Crystals of space group I-4 and their calculated density, mean nearest-neighbour distance and formation energy

For 6 crystals of space group I-4, the table gives the density, mean nearest-neighbour distance and formation energy. These are calculated values, obtained with SCAN in GPAW 26.7.0. The mean atomic mass is not a result of the calculations. It follows directly from the formula of each crystal.

| crystal | mean atomic mass (u) | density (g/cm³) | mean nearest-neighbour distance (Å) | formation energy (eV/atom) |
|---|---|---|---|---|
| AlCuHg2Se4 | 100.9 | 6.7 | 2.473 | -0.47 |
| AlCdCuHgSe4 | 89.9 | 6.0 | 2.469 | -0.59 |
| Al2CuAuSe4 | 78.8 | 5.8 | 2.426 | -0.63 |
| AlGa4As5 | 68.0 | 5.0 | 2.455 | -0.43 |
| Be2SiGeAs4 | 52.3 | 4.5 | 2.288 | -0.27 |
| Be2SiGeP4 | 30.3 | 3.0 | 2.199 | -0.41 |

The mean nearest-neighbour distance ranges from 2.199 Å for Be2SiGeP4 up to 2.473 Å for AlCuHg2Se4. There is a tendency for the mean atomic mass and the mean nearest-neighbour distance to rise together: crystals with a higher mean atomic mass usually have a larger mean nearest-neighbour distance. One exception: Al2CuAuSe4 has a higher mean atomic mass than AlGa4As5 (78.8 u against 68.0 u), while its mean nearest-neighbour distance is smaller (2.426 Å against 2.455 Å).